# Data set: point defects in crystals that contain indium and their maximum gap near the Fermi level and distance to the site's neighbours

Each row of the table is one of 6 point defects in crystals that contain indium. The columns give maximum gap near the Fermi level and distance to the site's neighbours, calculated with PBEsol and the program GPAW 26.7.0.

| crystal | crystal structure | defect | max. gap near the Fermi level (eV) | mean distance to neighbours (Å) |
|---|---|---|---|---|
| AlInO3 | Cm | 25% Sn | 1.462 | 2.054 |
| ScInN2 | P3m1 | Sn-doped, −1% biaxial strain in the (0001) plane, cell of 36 atoms | 1.256 | 2.088 |
| Ga2In2TeSe3 | – | 8.33% As, sheet | 1.145 | 2.488 |
| AlIn2AsP2 | I-4m2 | Ge-doped, cell of 30 atoms | 0.749 | 2.573 |
| Sc3InN4 | Pmmm | Al-doped, cell of 32 atoms | 0.576 | 2.156 |
| In2SbI | – | 11.1% Se, sheet | 0.523 | 2.704 |

The distance to the site's neighbours ranges from 2.054 Å for AlInO3 with 25% Sn to 2.704 Å for In2SbI with 11.1% Se. So In2SbI with 11.1% Se has the largest value, and AlInO3 with 25% Sn has the smallest. Next we compare the distance to the site's neighbours with the maximum gap near the Fermi level. Crystals with a larger distance to the site's neighbours mostly have a smaller maximum gap near the Fermi level. An example against the trend is Ga2In2TeSe3 with 8.33% As compared with Al-doped Sc3InN4. With 2.488 Å against 2.156 Å, Ga2In2TeSe3 with 8.33% As has the larger distance to the site's neighbours. Its maximum gap near the Fermi level, however, is larger: 1.145 eV against 0.576 eV.